### Crystals of three elements and their densities of states near the Fermi level

For 12 crystals of three elements, we calculated the densities of states near the Fermi level with MS2 as implemented in VASP. All structures were first relaxed with PBE, a method other than the one used here. The mean atomic mass follows from the formula alone and does not come from the calculations.

```
crystal            mean atomic mass (u)  DOS within 0.2 eV of the Fermi level (states/eV per atom)
VMoO5 (I4mm)                      32.41                                                      0.300
ScNi2Si2 (I4/mmm)                 43.70                                                      0.700
Ni3RuSi4 (Pm)                     48.69                                                      0.206
ZrNb3Si4 (Pmm2)                   60.29                                                      0.492
HfVN2 (P-6m2)                     64.36                                                      0.462
TaNbC2 (Imm2)                     74.47                                                      0.832
BaNi2As2 (C2/m)                   80.91                                                      0.679
Zr2TeN (P4/mmm)                   81.01                                                      0.749
Ta2MoN3 (P-6)                     83.31                                                      0.416
Si2Pb3C3 (Amm2)                   89.23                                                      0.406
PdPtSi2 (P2_1/m)                  89.42                                                      0.243
Hg2SeS (R-3m)                    128.05                                                      0.466
```

Of all crystals listed, TaNbC2 has the highest density of states near the Fermi level (0.832 states/eV per atom), while Ni3RuSi4 has the lowest density of states near the Fermi level (0.206 states/eV per atom). No consistent trend connects the mean atomic mass with the density of states near the Fermi level in this table.